Calculated elastic constant C33, volume per atom and Debye temperature of crystals of space group R-3m that contain selenium

The table below lists the elastic constant C33, volume per atom and Debye temperature of 8 crystals of space group R-3m that contain selenium, all calculated with MACE-MPA-0 in MACE.

| crystal | C33 (GPa) | volume per atom (Å³) | elastic Debye temperature (K) |
|---|---|---|---|
| Cs4SeS | 22.6 | 48.5 | 141.31 |
| Pb2SeS | 65.7 | 28.7 | 187.19 |
| Sn2SeS | 67.8 | 26.4 | 212.53 |
| Zr3Hf2Se10 | 109.8 | 22.0 | 291.19 |
| MgZnSe2 | 119.3 | 20.0 | 302.24 |
| Ge2SeS | 90.2 | 21.4 | 306.33 |
| Sn2SeO3 | 151.8 | 17.6 | 321.48 |
| Mg6ZnSe7 | 118.9 | 20.6 | 353.68 |

The volume per atom is largest for Cs4SeS, at 48.5 Å³, and smallest for Sn2SeO3, at 17.6 Å³. There is a general tendency for the volume per atom to be smaller where the elastic constant C33 is higher. Zr3Hf2Se10 and Ge2SeS are a case where the tendency fails, since Zr3Hf2Se10 has the higher elastic constant C33 (109.8 GPa compared with 90.2 GPa) but a volume per atom that is larger (22.0 Å³ compared with 21.4 Å³). Taking the 4 crystals that contain sulfur on their own gives a mean volume per atom of 31.2 Å³, while the rest of the table averages 20.1 Å³. Going down the group in the series Ge2SeS 21.4 Å³, Sn2SeS 26.4 Å³, Pb2SeS 28.7 Å³, the volume per atom goes up at every step.